The table lists the minimum optical phonon frequency, maximum zone-centre phonon frequency without LO shift and elastic constant C12 of 8 crystals of the Cu3Au type, calculated with rev-vdW-DF2 in CP2K.

| crystal | min. optical phonon at Γ (cm⁻¹) | max. phonon at Γ, no LO shift (cm⁻¹) | C12 (GPa) |
|---|---|---|---|
| LaPb3 | 55.8 | 110.21 | 38.75 |
| LaSn3 | 53.1 | 133.12 | 42.54 |
| LaPd3 | 93.2 | 161.43 | 88.92 |
| YPd3 | 124.8 | 189.29 | 108.99 |
| GaIr3 | 74.5 | 194.56 | 253.53 |
| InIr3 | 87.2 | 201.69 | 224.93 |
| TaPd3 | 105.6 | 206.54 | 179.98 |
| Al3Rh | 118.6 | 346.26 | 102.92 |

- The elastic constant C12 is highest for GaIr3, at 253.53 GPa, and lowest for LaPb3, at 38.75 GPa.
- Compared pair by pair, the crystal whose elastic constant C12 is higher usually has the higher maximum zone-centre phonon frequency without LO shift too.
- GaIr3 and Al3Rh run counter to this tendency. The elastic constant C12 of GaIr3 (253.53 GPa) exceeds that of Al3Rh (102.92 GPa), whereas the maximum zone-centre phonon frequency without LO shift of GaIr3 (194.56 cm⁻¹) is lower than that of Al3Rh (346.26 cm⁻¹).
- For the 3 entries that contain lanthanum, the mean elastic constant C12 comes to 56.74 GPa. The other entries average 174.07 GPa.